Results for point defects in crystals that contain tin: distance to the site's neighbours and change in volume per atom

This memo covers 14 point defects in crystals that contain tin. For each, distance to the site's neighbours and change in volume per atom were calculated with rev-vdW-DF2, using VASP 6.6.1.

| crystal | crystal structure | defect | mean distance to neighbours (Å) | change in volume (%) |
|---|---|---|---|---|
| WSnTe4 | P-6m2 | 25% Sb | 2.79 | -5.4 |
| Ge2SnTe2Se | P3m1 | P-doped, cell of 24 atoms | 2.75 | -2.0 |
| ZrSnSe3S | P3m1 | 8.33% Sb, +2.4% biaxial strain in the (0001) plane | 3.00 | -1.7 |
| HfTaSnSe6 | P3m1 | Al-doped, cell of 36 atoms | 2.57 | -1.7 |
| Sn4SeS3 | Imm2 | Sb-doped, cell of 24 atoms | 2.76 | -0.4 |
| ZnSnTeSe | P3m1 | Al-doped, cell of 32 atoms | 2.57 | -0.1 |
| PtSnS4 | C2/m | Cl-doped, cell of 36 atoms | 2.66 | 0.1 |
| TiSnSe2S2 | P3m1 | As-doped, cell of 24 atoms | 2.69 | 0.3 |
| Si2Ge5Sn | P3m1 | Sb-doped, cell of 32 atoms | 2.67 | 0.4 |
| SnSeS | P3m1 | Bi-doped, cell of 24 atoms | 2.76 | 0.9 |
| TiSnSeS3 | P3m1 | 5.56% Bi | 2.98 | 0.9 |
| Pt2SnSe6 | P-3m1 | 25% In | 2.75 | 1.8 |
| HfSnS4 | P3m1 | 25% As | 2.82 | 1.9 |
| ZrSn3S8 | C2/m | 12.5% Sb | 2.90 | 7.5 |

- Knowing the distance to the site's neighbours of a crystal in this table does not help predict its change in volume per atom.
- Grouped by whether they contain tellurium: mean change in volume per atom is -2.5 % for the 3 that do and 0.9 % for those that do not.
- ZrSn3S8 with 12.5% Sb has the largest change in volume per atom in the table, at 7.5 %. WSnTe4 with 25% Sb has the smallest, at -5.4 %.